Calculated Grüneisen parameter, transverse speed of sound, bulk modulus and linear thermal expansion coefficient at 300 K of crystals of three elements

Listed here are 6 crystals of three elements together with their Grüneisen parameter, transverse speed of sound, bulk modulus and linear thermal expansion coefficient at 300 K, as calculated in UPET at the PET-OMAD-S level.

```
crystal,structure,Grüneisen parameter at 300 K,transverse speed of sound (km/s),bulk modulus (GPa),linear thermal expansion at 300 K (×10⁻⁶/K)
Al4NiOs3,Im-3m,1.8,3.1,217.1,7.8
FeW2B2,Immm,1.8,3.6,323.0,5.9
Li2AlAg,F-43m,1.5,2.6,52.5,22.3
Na7LiS4,P-43m,1.4,2.9,30.6,27.5
Al4Rh3Ir,Im-3m,1.9,3.3,200.1,9.1
TiAlN2,P-4m2,0.7,4.6,195.1,3.1
```

Of the crystals listed, FeW2B2 has the highest bulk modulus (323.0 GPa) and Na7LiS4 the lowest (30.6 GPa). The bulk modulus and the linear thermal expansion coefficient at 300 K tend to move in opposite directions across the table. Al4NiOs3 and TiAlN2 run against this trend. The linear thermal expansion coefficient at 300 K of Al4NiOs3 is larger (7.8 ×10⁻⁶/K versus 3.1 ×10⁻⁶/K), while its bulk modulus is higher (217.1 GPa versus 195.1 GPa).